### Calculated maximum gap near the Fermi level and maximum atomic spin moment for point defects in crystals that contain oxygen

For 10 point defects in crystals that contain oxygen I calculated the maximum gap near the Fermi level and maximum atomic spin moment with HSE06, using the unnamed plane-wave code. The results are in the table. The geometries come from an earlier relaxation with PBEsol.

```json
[
  {"crystal": "CsLiMoO4", "crystal structure": "F-43m", "defect": "Mg-doped, cell of 28 atoms", "max. gap near the Fermi level (eV)": 5.6, "max. spin moment of an atom (μB)": 0.108},
  {"crystal": "CdHClO", "crystal structure": "P6_3mc", "defect": "Cd vacancy, cell of 31 atoms", "max. gap near the Fermi level (eV)": 3.4, "max. spin moment of an atom (μB)": 0.162},
  {"crystal": "Ba2LaTaO6", "crystal structure": "R-3", "defect": "Hf-doped, cell of 40 atoms", "max. gap near the Fermi level (eV)": 4.4, "max. spin moment of an atom (μB)": 0.163},
  {"crystal": "SiGeSn2O8", "crystal structure": "P2", "defect": "Al-doped, cell of 48 atoms", "max. gap near the Fermi level (eV)": 3.5, "max. spin moment of an atom (μB)": 0.218},
  {"crystal": "CaZnO2", "crystal structure": "P3m1", "defect": "Ag-doped, cell of 48 atoms", "max. gap near the Fermi level (eV)": 2.0, "max. spin moment of an atom (μB)": 0.303},
  {"crystal": "LuScSi2O7", "crystal structure": "C2", "defect": "P-doped, cell of 33 atoms", "max. gap near the Fermi level (eV)": 2.8, "max. spin moment of an atom (μB)": 0.320},
  {"crystal": "Mg4ZnO5", "crystal structure": "Immm", "defect": "N-doped, cell of 50 atoms", "max. gap near the Fermi level (eV)": 3.2, "max. spin moment of an atom (μB)": 0.521},
  {"crystal": "Ba2ZrHfO6", "crystal structure": "P4/mmm", "defect": "F interstitial, cell of 31 atoms", "max. gap near the Fermi level (eV)": 2.8, "max. spin moment of an atom (μB)": 0.709},
  {"crystal": "ZnCdO2", "crystal structure": "Pmn2_1", "defect": "Cu-doped, cell of 32 atoms", "max. gap near the Fermi level (eV)": 1.5, "max. spin moment of an atom (μB)": 0.759},
  {"crystal": "ZnCr2Se2O2", "crystal structure": "Cm", "defect": "Se vacancy (site 1 of 3), cell of 27 atoms", "max. gap near the Fermi level (eV)": 1.3, "max. spin moment of an atom (μB)": 3.058}
]
```

The Se vacancy in ZnCr2Se2O2 has the largest maximum atomic spin moment in the table, 3.058 μB, and Mg-doped CsLiMoO4 has the smallest maximum atomic spin moment, 0.108 μB. On the whole, the maximum gap near the Fermi level is smaller where the maximum atomic spin moment is larger. An exception is N-doped Mg4ZnO5: its maximum atomic spin moment is larger than that of Ag-doped CaZnO2 (0.521 μB against 0.303 μB), yet its maximum gap near the Fermi level is larger (3.2 eV against 2.0 eV). The 4 crystals that contain zinc have a mean maximum atomic spin moment of 1.160 μB, the others one of 0.280 μB.